**Computed maximum zone-centre phonon frequency without LO shift, Fermi velocity and volume per atom of crystals that contain silicon**

9 crystals that contain silicon, each with its maximum zone-centre phonon frequency without LO shift, Fermi velocity and volume per atom. The numbers come from my PBE calculations in VASP.

| crystal | structure | max. phonon at Γ, no LO shift (cm⁻¹) | mean Fermi velocity (×10⁵ m/s) | volume per atom (Å³) |
|---|---|---|---|---|
| NiPtSi | I-4m2 | 354.93 | 5.553 | 14.2 |
| MgSi2 | CdI2 type | 431.49 | 8.744 | 19.4 |
| Fe3Si | Cu3Au type | 335.60 | 2.392 | 11.4 |
| HfSiN2 | P4/mmm | 506.49 | 7.315 | 11.2 |
| PdMoSi | half-Heusler | 239.84 | 1.934 | 17.3 |
| PdSi | P4/nmm | 341.82 | 7.071 | 14.5 |
| CaAlSi | P-6m2 | 443.87 | 6.459 | 22.4 |
| Hf2Si | R-3m | 377.95 | 3.109 | 21.0 |
| GaAuSi | half-Heusler | 189.14 | 10.189 | 18.9 |

In this table the maximum zone-centre phonon frequency without LO shift does not follow the Fermi velocity in any clear way. Of all entries, GaAuSi has the highest Fermi velocity (10.189 ×10⁵ m/s) and PdMoSi the lowest (1.934 ×10⁵ m/s).